For 10 crystals that contain zinc, the table lists band gap and mean nearest-neighbour distance. These are calculated values, obtained with revTPSS in VASP. Unlike the other values, the mean atomic mass does not depend on the calculations, only on the formula.

```
crystal            band gap (eV)  mean nearest-neighbour distance (Å)  mean atomic mass (u)
LaZn (CsCl type)            0.00                                 3.19                 102.1
Zn3Ni3Au2 (P-4m2)           0.00                                 2.60                  95.8
ZnAg (CsCl type)            0.00                                 2.68                  86.6
ZnCu (CsCl type)            0.00                                 2.50                  64.5
ZnNi (CsCl type)            0.00                                 2.44                  62.0
Mg2ZnPd (P4/mmm)            0.00                                 2.75                  55.1
ZnCdO2 (R3m)                0.00                                 2.03                  52.4
K4ZnAsP (R3m)               1.04                                 2.87                  46.8
MgZn2CdO4 (Amm2)            0.69                                 2.00                  41.4
K4ZnP2 (R-3m)               1.16                                 2.83                  40.5
```

There is no obvious link between the band gap and the mean nearest-neighbour distance here.